Calculated values: mean nearest-neighbour distance, minimum direct gap and density of crystals of two elements

In the following table, 8 crystals of two elements are compared by their mean nearest-neighbour distance, minimum direct gap and density, as calculated with r2SCAN+rVV10+SOC in the unnamed code.

```
crystal	mean nearest-neighbour distance (Å)	minimum direct gap (eV)	density (g/cm³)
CCl4 (C2/c)	1.7728	4.62	2.112
Ta2O5 (C2/c)	1.8896	3.88	8.885
CBr4 (C2/c)	1.9461	2.94	3.807
WS2 (P6_3/mmc)	2.4063	1.70	7.580
WO2 (P6_3/mmc)	2.0330	1.56	10.551
InS (P6_3/mmc)	2.5206	1.25	4.618
WTe2 (P6_3/mmc)	2.7232	0.83	9.465
InTe (P6_3/mmc)	2.8121	0.72	5.601
```

There is a general tendency for the mean nearest-neighbour distance to be smaller when the minimum direct gap is larger. Compared with WO2, WS2 has a larger minimum direct gap (1.70 eV versus 1.56 eV) but a larger mean nearest-neighbour distance (2.4063 Å versus 2.0330 Å), contrary to the general pattern. Among these crystals, CCl4 shows the largest minimum direct gap (4.62 eV), while InTe shows the smallest (0.72 eV).